Table of mean nearest-neighbour distance, minimum optical phonon frequency and lattice parameter c for crystals of space group Amm2 that contain selenium

The following table holds the mean nearest-neighbour distance, minimum optical phonon frequency and lattice parameter c of 8 crystals of space group Amm2 that contain selenium. Each value was obtained from a Stillinger-Weber calculation in LAMMPS 22 Jul 2025.

| crystal | mean nearest-neighbour distance (Å) | min. optical phonon at Γ (cm⁻¹) | c (Å) |
|---|---|---|---|
| Zn3CdSeS3 | 2.4024 | 88.74 | 11.230 |
| Zn4TeSe2S | 2.4362 | 79.06 | 11.476 |
| Zn2Cd2TeSeS2 | 2.4729 | 75.13 | 11.732 |
| CdHg3SeS3 | 2.5419 | 57.98 | 11.817 |
| Cd7HgTe2Se6 | 2.6445 | 53.14 | 12.339 |
| Zn7HgTe2Se6 | 2.4949 | 50.94 | 11.723 |
| ZnHg3Se4 | 2.5463 | 47.99 | 11.996 |
| Hg4TeSe2S | 2.6051 | 43.03 | 12.243 |

The minimum optical phonon frequency and the mean nearest-neighbour distance broadly run in opposite directions. Cd7HgTe2Se6 and ZnHg3Se4 form an exception. The minimum optical phonon frequency of Cd7HgTe2Se6 (53.14 cm⁻¹) is higher than that of ZnHg3Se4 (47.99 cm⁻¹). Even so, the mean nearest-neighbour distance of Cd7HgTe2Se6 (2.6445 Å) is larger than that of ZnHg3Se4 (2.5463 Å).